Table of effective electron mass, volume per atom and density for crystals that contain chlorine

Using GPAW and rSCAN, we calculated the effective electron mass, volume per atom and density of 8 crystals that contain chlorine, and the table that follows lists them for each crystal.

```
crystal,structure,electron mass (mₑ),volume per atom (Å³),density (g/cm³)
Li6AsClO5,F-43m,0.6,11.466,2.58
LiCl,rock salt,0.5,16.690,2.11
NaCl,rock salt,0.4,21.877,2.22
Na4BrCl3,Pm-3m,0.4,23.032,2.51
NaAgBrCl,R3m,0.3,23.390,4.37
Na2BrCl,P4/mmm,0.4,24.148,2.77
Na4Br3Cl,Pm-3m,0.3,25.223,3.02
CsCl,rock salt,0.4,42.835,3.26
```

There is a general tendency in the table for the volume per atom to increase as the density increases. Contrary to this tendency, Li6AsClO5 has a higher density than NaCl (2.58 g/cm³ against 2.22 g/cm³), while its volume per atom is smaller (11.466 Å³ against 21.877 Å³). Throughout this exercise we use the relation that density equals mean atomic mass over volume per atom. Expressing the mass in u and the volume in Å³, we multiply by 1.6605 to reach g/cm³. The volume per atom ranges from 11.466 Å³ for Li6AsClO5 up to 42.835 Å³ for CsCl.